This exercise uses calculated data for 7 crystals that contain vanadium. The table gives formation energy, mean nearest-neighbour distance and maximum zone-centre phonon frequency without LO shift, obtained with PET-OMat-S in UPET. The mean atomic masses require no calculation. They are taken from the formulas.

| crystal | formation energy (eV/atom) | mean nearest-neighbour distance (Å) | max. phonon at Γ, no LO shift (cm⁻¹) | mean atomic mass (u) |
|---|---|---|---|---|
| V3AlC2 (P6_3/mmc) | −0.5510 | 2.14 | 719.75 | 34.0 |
| Ti3V5C4 (P3m1) | −0.4446 | 2.18 | 676.68 | 37.2 |
| VCrSi2 (P2_1) | −0.3575 | 2.36 | 464.25 | 39.8 |
| Nb3VB4 (Pm) | −0.7381 | 2.11 | 653.91 | 46.6 |
| TiVSi2Ge2 (F222) | −0.3692 | 2.56 | 410.04 | 50.0 |
| Ta5V2SiC6 (R3m) | −0.5449 | 2.20 | 665.37 | 79.1 |
| CsVAs2Te7 (C2) | −0.1834 | 2.77 | 249.59 | 111.5 |

The maximum zone-centre phonon frequency without LO shift and the mean nearest-neighbour distance are roughly opposed here. A higher maximum zone-centre phonon frequency without LO shift generally comes with a smaller mean nearest-neighbour distance. An example against the trend is Ti3V5C4 compared with Nb3VB4. With 676.68 cm⁻¹ against 653.91 cm⁻¹, Ti3V5C4 has the higher maximum zone-centre phonon frequency without LO shift. Its mean nearest-neighbour distance, however, is larger: 2.18 Å against 2.11 Å. Look at the column for the maximum zone-centre phonon frequency without LO shift. Its largest entry, 719.75 cm⁻¹, is that of V3AlC2. Its smallest entry, 249.59 cm⁻¹, is that of CsVAs2Te7.